## Single layers and their calculated band gap and effective electron mass

PySCF calculations at the PBE level were carried out for 7 single layers, and the resulting band gap and effective electron mass are tabulated below.

| crystal | band gap (eV) | electron mass (mₑ) |
|---|---|---|
| SiPS3 | 1.487 | 1.236 |
| MoTeSe | 1.284 | 0.629 |
| Mo4Te4Se3S | 1.202 | 0.728 |
| Mo2Te2SeS | 1.094 | 0.716 |
| BiSb3S6 | 0.856 | 0.208 |
| BiSb3Te6 | 0.697 | 0.094 |
| BiSb3Se6 | 0.590 | 0.121 |

The effective electron mass is mostly larger where the band gap is larger. This tendency is not followed by MoTeSe and Mo4Te4Se3S. Although MoTeSe has the larger band gap (1.284 eV against 1.202 eV), its effective electron mass is smaller (0.629 mₑ against 0.728 mₑ).